Results for crystals that contain tantalum: Debye temperature, bulk modulus, Young's modulus and maximum zone-centre phonon frequency without LO shift

For 8 crystals that contain tantalum, the Debye temperature, bulk modulus, Young's modulus and maximum zone-centre phonon frequency without LO shift were calculated with PET-OMat-S. The calculations were performed with UPET, and the results are collected in the table.

| crystal | elastic Debye temperature (K) | bulk modulus (GPa) | Young's modulus (GPa) | max. phonon at Γ, no LO shift (cm⁻¹) |
|---|---|---|---|---|
| TaWC2 (P4/mmm) | 502.09 | 340 | 429.1 | 587.3 |
| Ta2Re3 (R-3m) | 344.80 | 280 | 337.5 | 191.0 |
| Ta4WCN4 (P3m1) | 541.19 | 333 | 490.2 | 680.0 |
| HfTaNb2N4 (P4mm) | 463.65 | 287 | 287.2 | 577.5 |
| TaAl10W (P312) | 526.15 | 112 | 212.4 | 374.1 |
| TaCo2 (cubic Laves) | 421.76 | 213 | 292.6 | 356.9 |
| TaAgIrMo (Pmm2) | 255.83 | 218 | 151.8 | 222.5 |
| TaNb3As2N2 (Pmm2) | 486.45 | 219 | 298.3 | 511.5 |

The Debye temperatures and maximum zone-centre phonon frequencies without LO shift in the table are broadly correlated: crystals with a higher Debye temperature mostly show a higher maximum zone-centre phonon frequency without LO shift. An exception to this trend is TaAl10W: its Debye temperature is higher than that of HfTaNb2N4 (526.15 K vs 463.65 K), yet its maximum zone-centre phonon frequency without LO shift is lower (374.1 cm⁻¹ vs 577.5 cm⁻¹). Of the crystals listed, Ta4WCN4 has the highest maximum zone-centre phonon frequency without LO shift (680.0 cm⁻¹) and Ta2Re3 the lowest maximum zone-centre phonon frequency without LO shift (191.0 cm⁻¹).